The table lists 7 crystals that contain mercury. For each, it gives the effective hole mass and minimum direct gap. All values were calculated with PBEsol in CP2K. Before these calculations, the structures were relaxed. The method for that step was r2SCAN.

| crystal | structure | hole mass (mₑ) | minimum direct gap (eV) |
|---|---|---|---|
| CdHg5Te6 | P1 | 0.539 | 0.7 |
| HgPb3S4 | P3m1 | 0.633 | 0.8 |
| CdHg5S6 | P1 | 1.394 | 1.2 |
| Cd3HgS4 | P3m1 | 0.183 | 0.4 |
| Mg3HgS4 | P3m1 | 0.448 | 1.2 |
| CdHg5Se6 | P1 | 1.104 | 0.8 |
| Zn3HgS4 | P3m1 | 0.375 | 0.7 |

The minimum direct gap and the effective hole mass tend to rise together. A larger minimum direct gap usually comes with a larger effective hole mass. Some crystals may not follow. Not every pair fits. Mg3HgS4 has the larger minimum direct gap, 1.2 eV compared with 0.8 eV for HgPb3S4. Its effective hole mass, 0.448 mₑ, is smaller than the 0.633 mₑ of HgPb3S4.

Among these crystals, CdHg5S6 has the largest effective hole mass. Cd3HgS4 has the smallest one. Consider CdHg5S6 1.394 mₑ, CdHg5Se6 1.104 mₑ, CdHg5Te6 0.539 mₑ. One element is replaced by the next in its group. The effective hole mass goes down each time.